Here we have 6 films that contain indium. For each one the table gives the minimum direct gap, electron affinity and ionisation energy. These are calculated values, from MS2 runs in GPAW. All structures had already been relaxed with PBE. The calculations here used those structures.

| crystal | crystal structure | film | minimum direct gap (eV) | electron affinity (eV) | ionisation energy (eV) |
|---|---|---|---|---|---|
| AlGaInP3(010) | Cm | 6.0 Å | 1.0 | 4.842 | 5.69 |
| AlInAs2(11-20) | R3m | 8.4 Å | 1.6 | 3.952 | 5.38 |
| GaInAs2(11-20) | R3m | 4.2 Å | 1.9 | 3.629 | 5.35 |
| InAs(10-10) | – | 8 Å, As at the surface | 0.9 | 4.141 | 5.07 |
| GaInSbAs(11-20) | P3m1 | 8.7 Å | 1.1 | 3.911 | 5.05 |
| In2SbAs(10-10) | – | 8 Å, Sb at the surface | 0.3 | 4.029 | 4.37 |

Now compare minimum direct gap and electron affinity. Crystals with a larger minimum direct gap mostly have a smaller electron affinity. This is a tendency, not a strict rule. Not every pair follows the trend. For AlGaInP3(010) the minimum direct gap is 1.0 eV and the electron affinity is 4.842 eV. For In2SbAs(10-10) they are 0.3 eV and 4.029 eV. So AlGaInP3(010) has the larger minimum direct gap, but its electron affinity is larger. Which crystal has the largest electron affinity? It is AlGaInP3(010), at 4.842 eV. The smallest belongs to GaInAs2(11-20), at 3.629 eV.